**Values of lattice thermal conductivity at 300 K, mean nearest-neighbour distance and elastic constant C11 in crystals of space group P-4m2**

The lattice thermal conductivity at 300 K, mean nearest-neighbour distance and elastic constant C11 in this table rest on calculations with PBEsol in GPAW and cover 13 crystals of space group P-4m2.

| crystal | lattice thermal conductivity at 300 K (W/(m K)) | mean nearest-neighbour distance (Å) | C11 (GPa) |
|---|---|---|---|
| MgCdTe2 | 5.2 | 2.789 | 60.59 |
| MgCdSe2 | 6.6 | 2.585 | 76.12 |
| Cd2SeS | 9.8 | 2.554 | 85.46 |
| ZnHgS2 | 3.7 | 2.388 | 105.17 |
| CdZnS2 | 14.5 | 2.380 | 109.06 |
| Zn2SeS | 19.6 | 2.358 | 122.73 |
| Al2SbP | 33.2 | 2.472 | 123.78 |
| Be4Te3Se | 45.2 | 2.365 | 129.01 |
| ZnBeS2 | 31.2 | 2.173 | 156.90 |
| Si3Ge | 67.2 | 2.371 | 173.96 |
| Si7Ge | 52.1 | 2.363 | 178.41 |
| TiSnC2 | 60.6 | 2.079 | 269.37 |
| B2SbAs | 294.8 | 2.137 | 269.79 |

Crystals with a higher lattice thermal conductivity at 300 K tend to have a higher elastic constant C11 as well, though not in every case. One exception involves MgCdSe2 and ZnHgS2. The lattice thermal conductivity at 300 K of MgCdSe2 (6.6 W/(m K)) exceeds that of ZnHgS2 (3.7 W/(m K)), while its elastic constant C11 (76.12 GPa) is lower than that of ZnHgS2 (105.17 GPa).